Calculations with PBEsol in GPAW 26.7.0 supplied the mean nearest-neighbour distance and formation energy for the 10 crystals that contain bismuth listed here.

| crystal | structure | mean nearest-neighbour distance (Å) | formation energy (eV/atom) |
|---|---|---|---|
| Sr2TaBiO6 | P2_1/c | 2.14 | -2.4863 |
| TiAlBi2O6 | C2/m | 2.00 | -2.0670 |
| Na2NbBiO6 | Fm-3m | 2.15 | -1.8131 |
| Pt2Bi3P | P2_1 | 2.57 | -0.2536 |
| LiCuBi2S6 | R3 | 2.45 | -0.2065 |
| CuBiS2 | P3m1 | 2.39 | -0.1344 |
| LiSnBi | half-Heusler | 3.11 | -0.0853 |
| Na6BiN | P-6m2 | 2.70 | 0.0715 |
| TlBi | CsCl type | 3.36 | 0.0741 |
| Cd6BiAs3 | R-3m | 2.75 | 0.1404 |

The formation energy ranges from -2.4863 eV/atom for Sr2TaBiO6 to 0.1404 eV/atom for Cd6BiAs3. A larger mean nearest-neighbour distance usually goes along with a higher formation energy, although the pattern is not strict. The tendency does not hold everywhere. For Pt2Bi3P, the mean nearest-neighbour distance is 2.57 Å, above the 2.39 Å of CuBiS2, but the formation energy of Pt2Bi3P, -0.2536 eV/atom, is lower than that of CuBiS2, -0.1344 eV/atom. The 3 crystals that contain oxygen have a mean formation energy of -2.1221 eV/atom, the others one of -0.0563 eV/atom.